Crystals that contain nitrogen: minimum direct gaps

The following table contains the minimum direct gaps of 13 crystals that contain nitrogen. None of the values are measured. They were obtained from calculations with G0W0@PBE in VASP. Before these calculations, the structures had been relaxed with PBEsol. The mean atomic mass is not a result of the calculations. It follows directly from the chemical formula.

| crystal | structure | minimum direct gap (eV) | mean atomic mass (u) |
|---|---|---|---|
| NaN3 | R-3m | 7.7 | 16.25 |
| Y2ScGaN4 | P-42m | 1.3 | 43.56 |
| Al3InN4 | Pm | 3.5 | 31.47 |
| AlNO4 | I-4 | 9.6 | 17.50 |
| Y2ScAlN4 | P-42m | 1.7 | 38.22 |
| RbN3 | P4/mmm | 6.7 | 31.87 |
| YMgGaSnN4 | Pm | 1.7 | 44.71 |
| Ga2InBN4 | Cm | 2.1 | 40.14 |
| AlGaIn2N4 | Cm | 1.3 | 47.80 |
| YAlGaN3 | Cm | 3.6 | 37.94 |
| Ga3AlN4 | Amm2 | 3.4 | 36.52 |
| Al2Ga3InN6 | P3m1 | 1.9 | 38.50 |
| BN | zinc blende | 11.1 | 12.41 |

The mean atomic mass and the minimum direct gap tend to move in opposite directions: most crystals with a higher mean atomic mass have a smaller minimum direct gap. Not every pair follows this rule. With 40.14 u against 38.22 u, Ga2InBN4 has a higher mean atomic mass than Y2ScAlN4, but its minimum direct gap is larger: 2.1 eV compared with 1.7 eV. Of the crystals listed, 7 contain gallium. Their mean minimum direct gap is 2.2 eV, while the mean for all others is 6.7 eV. Calculations of this kind do not show whether all of these crystals can be made, and some of them exist only on paper.